**Crystals of two elements, volume per atom, density of states near the Fermi level, Fermi velocity and formation energy**

This page lists the volume per atom, density of states near the Fermi level, Fermi velocity and formation energy of 10 crystals of two elements. I calculated all values with PBEsol in VASP 6.6.1.

| crystal | volume per atom (Å³) | DOS within 0.2 eV of the Fermi level (states/eV per atom) | mean Fermi velocity (×10⁵ m/s) | formation energy (eV/atom) |
|---|---|---|---|---|
| RbCl3 (I4/mmm) | 26.263 | 1.5 | 2.352 | -0.65 |
| ZrAs (wurtzite) | 25.974 | 1.7 | 1.621 | -0.34 |
| Ni2Pt (Immm) | 12.082 | 1.5 | 2.684 | -0.06 |
| Ti3W (R-3m) | 15.875 | 1.7 | 2.907 | 0.03 |
| AgTe3 (R3m) | 26.954 | 0.6 | 6.452 | 0.07 |
| NiMo3 (P2/m) | 14.225 | 0.9 | 3.543 | 0.13 |
| Al3In (Cmmm) | 18.660 | 0.4 | 11.451 | 0.13 |
| LuY (CsCl type) | 29.547 | 2.1 | 2.686 | 0.13 |
| NbRu (NiAs type) | 17.289 | 0.8 | 5.035 | 0.20 |
| AgMo (Cmme) | 16.004 | 0.6 | 5.638 | 0.25 |

Of all entries, LuY has the highest density of states near the Fermi level, at 2.1 states/eV per atom, and Al3In has the lowest, at 0.4 states/eV per atom. Where the density of states near the Fermi level is higher, the Fermi velocity is usually lower. Ti3W does not fit the trend. Compared with RbCl3, its density of states near the Fermi level is higher (1.7 states/eV per atom against 1.5 states/eV per atom), while its Fermi velocity is higher (2.907 ×10⁵ m/s against 2.352 ×10⁵ m/s).